### Calculated ionisation energy and minimum direct gap for films that contain phosphorus

For 11 films that contain phosphorus we calculated the ionisation energy and minimum direct gap with PBEsol, using Quantum ESPRESSO, and the results are collected in the following table.

| crystal | crystal structure | film | ionisation energy (eV) | minimum direct gap (eV) |
|---|---|---|---|---|
| CaIn2P2(11-20) | P6_3/mmc | 8.0 Å | 3.95 | 0.56 |
| Al5As4P(100) | I-4 | 8.9 Å | 4.81 | 0.59 |
| In3As2P(110) | C222_1 | 11.4 Å | 4.95 | 1.05 |
| Al2SbP(11-20) | P3m1 | 8.2 Å | 5.14 | 1.22 |
| Al2In2As3P(010) | Cm | 10.3 Å | 5.17 | 1.18 |
| Ga3As2P(10-10) | P6_3mc | 3.4 Å | 5.31 | 1.76 |
| Al2GaAsP2(11-20) | P3m1 | 7.8 Å | 5.49 | 1.40 |
| AlGa2P3(100) | I-4m2 | 5.8 Å | 5.51 | 0.62 |
| Al3In2AsP4(11-20) | R3m | 8.0 Å | 5.51 | 1.55 |
| Al3Ga2AsP4(010) | Cm | 3.9 Å | 5.79 | 2.12 |
| BiPO4(001) | Cmcm | 3.6 Å | 7.09 | 3.07 |

The ionisation energy and the minimum direct gap mostly rise together here. The tendency does not hold everywhere. Compare AlGa2P3(100) and Al2SbP(11-20): the ionisation energy is 5.51 eV for AlGa2P3(100) and 5.14 eV for Al2SbP(11-20), while the minimum direct gap is 0.62 eV for AlGa2P3(100) and 1.22 eV for Al2SbP(11-20), so the minimum direct gap of AlGa2P3(100) is smaller. The ionisation energy spans from 3.95 eV for CaIn2P2(11-20) to 7.09 eV for BiPO4(001). If we split the table, the 4 crystals that contain indium come to a mean ionisation energy of 4.89 eV, compared with 5.59 eV for the others.